The table lists the minimum direct gaps of 19 crystals of space group P3m1, calculated with RPBE in Quantum ESPRESSO 7.5. All structures used here were relaxed beforehand with PBE. The mean atomic mass is not a calculated result but follows directly from the chemical formula.

| crystal | minimum direct gap (eV) | mean atomic mass (u) |
|---|---|---|
| Si3GeO8 | 4.7 | 23.7 |
| Al7GaN8 | 3.4 | 23.2 |
| La5ScO9 | 3.4 | 58.9 |
| AlGaBN3 | 3.3 | 24.9 |
| Si3SnO8 | 3.2 | 27.6 |
| YAl7N8 | 2.7 | 24.4 |
| La5AlO9 | 2.7 | 57.7 |
| ScGaBN3 | 2.4 | 27.9 |
| AlGa2N3 | 2.3 | 34.7 |
| Mg2PCl | 2.0 | 28.8 |
| AlGa2P3 | 1.9 | 43.2 |
| Al7InN8 | 1.4 | 26.0 |
| AlBSbAs | 0.8 | 58.6 |
| GaInBN3 | 0.8 | 39.6 |
| ZnCdTeSe | 0.8 | 96.1 |
| AlGa2As3 | 0.7 | 65.2 |
| LaAgSO | 0.3 | 73.7 |
| CdHgS2 | 0.3 | 94.3 |
| AlGa2Sb3 | 0.2 | 88.6 |

- Values of the minimum direct gap lie between 0.2 eV, for AlGa2Sb3, and 4.7 eV, for Si3GeO8.
- A larger minimum direct gap is, in most cases, accompanied by a lower mean atomic mass.
- La5ScO9 departs from this trend. Its minimum direct gap is larger than that of Al7InN8 (3.4 eV against 1.4 eV), yet its mean atomic mass is higher (58.9 u against 26.0 u).
- For the 5 crystals that contain oxygen, the mean minimum direct gap is 2.9 eV. The remaining crystals average 1.6 eV.

These calculations do not establish that every listed crystal can be made. Some are known only on paper.